We calculated the electron affinity, surface energy and band gap of 10 films with (0001) faces that contain oxygen with PBEsol, using VASP 6.6.1, and the results are collected in the following table.

```
crystal       crystal structure    film  electron affinity (eV)  surface energy (J/m²)  band gap (eV)
YOF(0001)                  R-3m  12.5 Å                   1.792                   1.09           4.62
LuOF(0001)                 R-3m   6.2 Å                   2.100                   1.13           4.40
LiNbO3(0001)                R-3   9.4 Å                   2.751                   0.28           4.03
La2O3(0001)               P-3m1  12.1 Å                   1.543                   0.77           4.00
Sc2O3(0001)               P-3m1   5.6 Å                   3.184                   0.61           3.92
MgSnO3(0001)                R-3  14.1 Å                   3.239                   0.98           2.91
AlGaO3(0001)                R-3   4.4 Å                   3.112                   1.21           2.83
GeO2(0001)               P3_121   7.6 Å                   5.460                   0.86           2.77
ZnSnO3(0001)                R-3   4.7 Å                   4.232                   0.46           2.53
Ga3NO3(0001)             P6_3/m   4.7 Å                   4.677                   1.24           0.79
```

In general, a larger band gap is accompanied by a smaller electron affinity. One departure from the trend involves LuOF(0001) and La2O3(0001): LuOF(0001) has the larger band gap of the two (4.40 eV versus 4.00 eV) but the larger electron affinity (2.100 eV versus 1.543 eV). The band gap is largest for YOF(0001) (4.62 eV) and smallest for Ga3NO3(0001) (0.79 eV).